## Results for crystals of space group R3m that contain sulfur: density and volume per atom

For 19 crystals of space group R3m that contain sulfur, we calculated the density and volume per atom with SevenNet-0, using SevenNet. The results are collected in the following table. Keep in mind that the mean atomic mass comes from the chemical formula, not from the calculations.

```json
[
  {"crystal": "Sn4PbTe4S", "mean atomic mass (u)": 122, "density (g/cm³)": 6.410, "volume per atom (Å³)": 31.72},
  {"crystal": "FeBiS3", "mean atomic mass (u)": 72, "density (g/cm³)": 6.269, "volume per atom (Å³)": 19.12},
  {"crystal": "CdHgSeS", "mean atomic mass (u)": 106, "density (g/cm³)": 6.189, "volume per atom (Å³)": 28.44},
  {"crystal": "MgPbSeS", "mean atomic mass (u)": 86, "density (g/cm³)": 5.966, "volume per atom (Å³)": 23.83},
  {"crystal": "CuSbSO", "mean atomic mass (u)": 58, "density (g/cm³)": 5.217, "volume per atom (Å³)": 18.57},
  {"crystal": "Zn2TeS", "mean atomic mass (u)": 73, "density (g/cm³)": 4.867, "volume per atom (Å³)": 24.77},
  {"crystal": "Zn4HgS5", "mean atomic mass (u)": 62, "density (g/cm³)": 4.812, "volume per atom (Å³)": 21.48},
  {"crystal": "BeCd3SeS3", "mean atomic mass (u)": 65, "density (g/cm³)": 4.611, "volume per atom (Å³)": 23.47},
  {"crystal": "Zn5Se2S3", "mean atomic mass (u)": 58, "density (g/cm³)": 4.473, "volume per atom (Å³)": 21.57},
  {"crystal": "Al3GaCd4As4S4", "mean atomic mass (u)": 64, "density (g/cm³)": 4.361, "volume per atom (Å³)": 24.47},
  {"crystal": "MgPbS2", "mean atomic mass (u)": 74, "density (g/cm³)": 4.327, "volume per atom (Å³)": 28.36},
  {"crystal": "ScAgS2", "mean atomic mass (u)": 54, "density (g/cm³)": 4.259, "volume per atom (Å³)": 21.15},
  {"crystal": "AlCdAsS", "mean atomic mass (u)": 62, "density (g/cm³)": 4.200, "volume per atom (Å³)": 24.35},
  {"crystal": "Mg2Zn3SeS4", "mean atomic mass (u)": 45, "density (g/cm³)": 3.404, "volume per atom (Å³)": 22.05},
  {"crystal": "MgCdS2", "mean atomic mass (u)": 50, "density (g/cm³)": 3.390, "volume per atom (Å³)": 24.60},
  {"crystal": "NaVS2", "mean atomic mass (u)": 35, "density (g/cm³)": 3.124, "volume per atom (Å³)": 18.34},
  {"crystal": "KNbS3", "mean atomic mass (u)": 46, "density (g/cm³)": 3.058, "volume per atom (Å³)": 24.78},
  {"crystal": "MgZnS2", "mean atomic mass (u)": 38, "density (g/cm³)": 2.954, "volume per atom (Å³)": 21.62},
  {"crystal": "LiGaS2", "mean atomic mass (u)": 35, "density (g/cm³)": 2.819, "volume per atom (Å³)": 20.73}
]
```

Looking at the density column, the values range from 2.819 g/cm³ for LiGaS2 up to 6.410 g/cm³ for Sn4PbTe4S. On the whole, a higher mean atomic mass tends to come with a higher density. An exception: MgPbS2 has a mean atomic mass of 74 u and CuSbSO one of 58 u, so the mean atomic mass of MgPbS2 is higher. Even so, the density of MgPbS2 (4.327 g/cm³) is lower than that of CuSbSO (5.217 g/cm³). MgPbS2 is less dense than CuSbSO even though its atoms are heavier. This comes down to volume per atom alone, with 28.36 Å³ for MgPbS2 against 18.57 Å³ for CuSbSO. If you take only the 3 crystals that contain lead, the mean density is 5.568 g/cm³, compared with 4.250 g/cm³ for the rest.

Whether all of these crystals can be made is not something these calculations answer. A few of them are known only on paper.